Calculated values (HSE06, the unnamed code) of the densities of states near the Fermi level are tabulated for 8 crystals of two elements. Prior to these calculations, all structures had been relaxed with PBEsol. Unlike the other columns, the mean atomic mass is fixed by the formula.

| crystal | structure | DOS within 0.2 eV of the Fermi level (states/eV per atom) | mean atomic mass (u) |
|---|---|---|---|
| AuSn2 | R-3m | 0.38 | 145 |
| MnGe2 | I4/mcm | 0.31 | 67 |
| Nb2Te3 | C2/m | 0.39 | 114 |
| InAu2 | I4/mcm | 0.24 | 170 |
| Ag5Sn | C2 | 0.24 | 110 |
| CoGe2 | I4/mcm | 0.27 | 68 |
| HgTe | P6_3/mmc | 0.46 | 164 |
| Cr3B2 | P4/mbm | 0.49 | 36 |

The mean atomic mass does not follow the density of states near the Fermi level in any clear way here.